We begin with a table of 11 crystals of three elements and their net spin moment per atom and formation energy. The values come from calculations with LDA, carried out in VASP 6.6.1. The column with the mean atomic mass is not calculated. Its values follow from the formula of each crystal.

| crystal | structure | net moment per atom (μB) | formation energy (eV/atom) | mean atomic mass (u) |
|---|---|---|---|---|
| VAlO3 | cubic perovskite | 0.4 | -2.186 | 25.18 |
| CoNi2O3 | Immm | 0.1 | -0.768 | 37.39 |
| CdCoF4 | P4/mmm | 0.0 | -1.996 | 41.22 |
| NbCrN2 | R-3m | 0.4 | -1.046 | 43.23 |
| MnCoSi | Pnma | 0.7 | -0.442 | 47.32 |
| HfVO4 | Pmc2_1 | 0.1 | -3.142 | 48.90 |
| FeCo2Ni3 | P2/m | 1.2 | -0.002 | 58.30 |
| MnFe3Ge8 | C222 | 0.3 | -0.175 | 66.96 |
| Co3Ni3Sb2 | P4mm | 0.1 | -0.112 | 74.55 |
| TiTaCu2 | P4/mmm | 0.0 | 0.061 | 88.98 |
| CoPd6Si | P4/mmm | 0.0 | -0.173 | 90.69 |

Among the crystals in the table, TiTaCu2 has the highest formation energy (0.061 eV/atom), and HfVO4 has the lowest formation energy (-3.142 eV/atom). Crystals with a higher formation energy tend to have a higher mean atomic mass as well. CoNi2O3 and HfVO4 are one example that goes against this tendency. CoNi2O3 has the higher formation energy (-0.768 eV/atom against -3.142 eV/atom), but its mean atomic mass is lower: 37.39 u against 48.90 u. The mean formation energy is -2.032 eV/atom for the 3 crystals that contain oxygen, and -0.486 eV/atom for those that do not.